## A table of electron affinity, ionisation energy and mean nearest-neighbour distance for films that contain silver

For this part of the report we calculated the electron affinity, ionisation energy and mean nearest-neighbour distance of 10 films that contain silver using PBEsol in VASP 6.6.1, and the results are collected in the table.

| crystal | crystal structure | film | electron affinity (eV) | ionisation energy (eV) | mean nearest-neighbour distance (Å) |
|---|---|---|---|---|---|
| Ba2AgSb(110) | Heusler | 11.6 Å | 2.72 | 2.84 | 3.449 |
| LiAgTe(110) | half-Heusler | 6.9 Å | 3.63 | 4.34 | 2.743 |
| CaAgAs(11-20) | P6_3/mmc | 4.4 Å | 3.59 | 4.08 | 2.707 |
| Y2CoAgBi2(11-20) | R3m | 9.3 Å | 3.58 | 3.69 | 2.696 |
| BaTiAg2Se4(001) | I222 | 8.4 Å | 4.36 | 5.46 | 2.549 |
| Cu2AgCl3(100) | I-4m2 | 3.8 Å | 3.72 | 4.88 | 2.250 |
| Li8Ag2O5(111) | – | 13 Å, Ag at the surface | 4.59 | 4.70 | 2.012 |
| InAgGe2O6(11-20) | R-3 | 10.4 Å | 5.69 | 6.91 | 1.894 |
| GaAgO2(110) | I-42d | 5.4 Å | 5.07 | 6.01 | 1.881 |
| Zn2AgBO4(100) | I-42m | 9.5 Å | 5.76 | 6.46 | 1.695 |

InAgGe2O6(11-20) comes out with the highest ionisation energy in the table, 6.91 eV, while Ba2AgSb(110) has the lowest, 2.84 eV. Most of the time, the crystals whose electron affinity is larger are also the ones whose ionisation energy is higher.

Li8Ag2O5(111) and BaTiAg2Se4(001) depart from this pattern. The electron affinity is larger for Li8Ag2O5(111) (4.59 eV) than for BaTiAg2Se4(001) (4.36 eV), yet the ionisation energy of Li8Ag2O5(111), at 4.70 eV, is lower than the 5.46 eV found for BaTiAg2Se4(001). We split the table into the 4 crystals that contain oxygen and the others. The mean ionisation energy is 6.02 eV for the first group and 4.21 eV for the second.